Calculated density of states near the Fermi level, distance to the site's neighbours and change in volume per atom are given for 13 point defects in crystals that contain carbon, using r2SCAN as implemented in VASP 6.6.1.

| crystal | crystal structure | defect | DOS within 0.4 eV of the Fermi level (states/eV per atom) | mean distance to neighbours (Å) | change in volume (%) |
|---|---|---|---|---|---|
| ZrHf2CN2 | I4mm | 25% Ti | 0.28 | 2.26 | −2.24 |
| ZrAlWC | P-6m2 | Nb-doped, cell of 32 atoms | 0.47 | 2.20 | −1.02 |
| Zr2SnC | P6_3/mmc | 12.5% Ge | 0.34 | 3.21 | −0.92 |
| TaNb3C4 | Pm-3m | W-doped, cell of 32 atoms | 0.34 | 2.23 | −0.50 |
| Nb4AlC3 | P6_3/mmc | 16.7% Ga | 0.30 | 3.01 | −0.08 |
| Hf2Ti2CN3 | P4/mmm | O-doped, cell of 32 atoms | 0.36 | 2.32 | 0.03 |
| Ti2GeC | P6_3/mmc | 25% Al | 0.38 | 2.98 | 1.05 |
| TiNb3C2N2 | P3m1 | 16.7% Hf | 0.50 | 2.29 | 1.24 |
| ZrTi2CN2 | P3m1 | 12.5% B | 0.30 | 2.19 | 1.47 |
| TiNbC2 | R-3m | P-doped, cell of 28 atoms | 0.32 | 2.38 | 3.35 |
| WMoC | Pnc2 | 25% F | 0.57 | 2.32 | 4.27 |
| TaWCN | Pmm2 | 25% Bi | 0.26 | 2.41 | 5.02 |
| Zr2Al4C5 | R-3m | 25% Sn | 0.10 | 2.20 | 5.32 |

With 3.21 Å, the distance to the site's neighbours of Zr2SnC with 12.5% Ge is the largest in the set. At the other end, ZrTi2CN2 with 12.5% B has 2.19 Å. We see no systematic dependence of distance to the site's neighbours on density of states near the Fermi level here.